### Calculated effective hole mass and band gap of single layers that contain sulfur

Here we have calculated the effective hole mass and band gap for 6 single layers that contain sulfur, using LDA as the method and GPAW as the program, and collected the results in a table.

| crystal | hole mass (mₑ) | band gap (eV) |
|---|---|---|
| Ga2SeS | 3.03 | 2.33 |
| W2TeS3 | 0.51 | 1.66 |
| SnS | 0.14 | 1.16 |
| Mo3Te3Se2S | 1.00 | 1.47 |
| Pt2Sn2Se5S3 | 0.37 | 0.66 |
| Ba2GeSnS4 | 0.31 | 0.57 |

As a rule of thumb for this table, a larger band gap mostly comes with a larger effective hole mass, even if not every pair of crystals follows it. The comparison of W2TeS3 with Mo3Te3Se2S goes against the trend. Although W2TeS3 has the larger band gap of the two, 1.66 eV rather than 1.47 eV, its effective hole mass is smaller: 0.51 mₑ against 1.00 mₑ.

Averaged over the 3 crystals that contain tin, the band gap is 0.80 eV. For all the other crystals, the average is 1.82 eV. Reading down the column, we find that the band gap is largest for Ga2SeS, at 2.33 eV, and smallest for Ba2GeSnS4, at 0.57 eV.